### Table of crystals of space group F-43m with lattice parameter a and density of states near the Fermi level

For 12 crystals of space group F-43m I calculated the lattice parameter a and density of states near the Fermi level with r2SCAN, using GPAW, and collected the results in the table below.

```
crystal,a (Å),DOS within 0.2 eV of the Fermi level (states/eV per atom)
Ni2CuSn,5.9314,0.53
Li2GaIr,5.9549,0.28
Li2GaPt,6.0283,0.32
AlCu2Ag,6.0339,0.25
Li2AlAg,6.2850,0.31
Li2PtSb,6.3261,0.29
TiCo4Mo,6.5787,1.68
ZrCuHg2,6.6971,0.39
LiCdAuSn,6.7492,0.23
Li2TlCd,6.7845,0.25
Ag2HgSn,6.9615,0.40
CdAg2Pb,7.0168,0.34
```

For these crystals, knowing the density of states near the Fermi level doesn't tell you much about the lattice parameter a. Of all the entries, LiCdAuSn has the lowest density of states near the Fermi level (0.23 states/eV per atom), while TiCo4Mo has the highest (1.68 states/eV per atom).